### Films with (110) faces: calculated band gap and electron affinity

This table collects the band gap and electron affinity of 10 films with (110) faces. Each value was calculated in VASP with r2SCAN+rVV10. All calculations start from structures relaxed beforehand with PBE.

| crystal | crystal structure | film | band gap (eV) | electron affinity (eV) |
|---|---|---|---|---|
| BSb(110) | zinc blende | 9.3 Å | 0.326 | 4.6 |
| SiO2(110) | C222_1 | 13.2 Å | 2.072 | 4.7 |
| Y2Sc2InN5(110) | I4/mmm | 7.1 Å | 0.759 | 2.9 |
| HfSnO4(110) | C2/m | 11.3 Å | 2.840 | 4.8 |
| RbKAu2(110) | Heusler | 8.7 Å | 1.052 | 2.8 |
| C(110) | diamond | 11.4 Å, H-capped | 2.412 | 0.7 |
| GeSn(110) | zinc blende | 8.8 Å, H-capped | 0.860 | 3.8 |
| AlAs(110) | zinc blende | 8.1 Å | 1.462 | 4.2 |
| Sn(110) | diamond | 9.4 Å, H-capped | 0.619 | 4.1 |
| AlHO2(110) | Pnma | 6.9 Å | 3.725 | 2.5 |

The electron affinity and the band gap show no clear relation in this table. Of all entries, HfSnO4(110) shows the largest electron affinity and C(110) the smallest, with values of 4.8 eV and 0.7 eV.